The data set covers 12 point defects in crystals that contain thorium. For each of them the maximum shift of a host atom and defect formation energy were calculated in the unnamed code with PBEsol, and the results are listed in the table.

```
crystal	crystal structure	defect	max. shift of a host atom (Å)	defect formation energy (eV)
ThCu2Si2	I4/mmm	Cu-on-Si antisite, cell of 25 atoms	0.060	0.830
Th2SiGe	Pmc2_1	Th vacancy (next to 4 Ge and 3 Si), cell of 31 atoms	0.164	3.483
Th2AlH4	I4/mcm	H vacancy, cell of 41 atoms	0.129	0.782
ThSeO	P4/nmm	Se vacancy, cell of 23 atoms	0.064	3.873
Th2Ni17	P6_3/mmc	Th vacancy (18-fold site), cell of 37 atoms	0.026	6.377
ThHf2O6	P-31m	Li interstitial, cell of 28 atoms	0.202	0.615
Th2CeO6	Immm	Ce vacancy, cell of 35 atoms	0.183	17.067
ThGaIr	P-62m	Th vacancy, cell of 26 atoms	0.138	4.417
ThCl4	I4_1/amd	Cl vacancy, cell of 29 atoms	1.543	3.605
Th3Y	Cu3Au type	Th vacancy, cell of 31 atoms	0.041	1.965
Th3Al2	P4/mbm	Th interstitial, cell of 31 atoms	3.276	2.720
ThCu2	P6/mmm	Ar interstitial, cell of 37 atoms	1.439	5.526
```

Among the crystals listed, the largest maximum shift of a host atom belongs to the Th interstitial in Th3Al2 (3.276 Å) and the smallest maximum shift of a host atom to the Th vacancy in Th2Ni17 (0.026 Å). In this table, the maximum shift of a host atom and the defect formation energy show no clear relation to each other. Only neutral defects are included, and their energies are stated for atoms exchanged with the pure elements.